Crystals of space group P1 that contain oxygen, calculated mean nearest-neighbour distance, density and band gap

The mean nearest-neighbour distance, density and band gap shown here for 8 crystals of space group P1 that contain oxygen are calculated values. VASP was used, with PBEsol as the method.

```
crystal        mean nearest-neighbour distance (Å)  density (g/cm³)  band gap (eV)
SiGeC2O8                                    1.4561              2.8            4.7
Na6Li2HfO6                                  2.0986              3.9            2.9
Rb2ZnCdH4I6O2                               2.0452              4.1            2.7
AlIn3P2O10                                  1.7039              5.0            2.5
SiGe2PbN4O2                                 1.7714              5.3            1.6
Hf2TiNbO8                                   2.0269              8.1            0.0
HfTiW2O8                                    2.0136              9.6            0.0
Zr3WO8                                      2.0531              7.2            0.0
```

When the crystals are compared by band gap, those with the larger values are mostly found to have a lower density. Among the listed crystals, the density is highest for HfTiW2O8, at 9.6 g/cm³, and lowest for SiGeC2O8, at 2.8 g/cm³. Among the listed crystals, 3 contain hafnium. Their mean density is 7.2 g/cm³, against 4.9 g/cm³ for the others.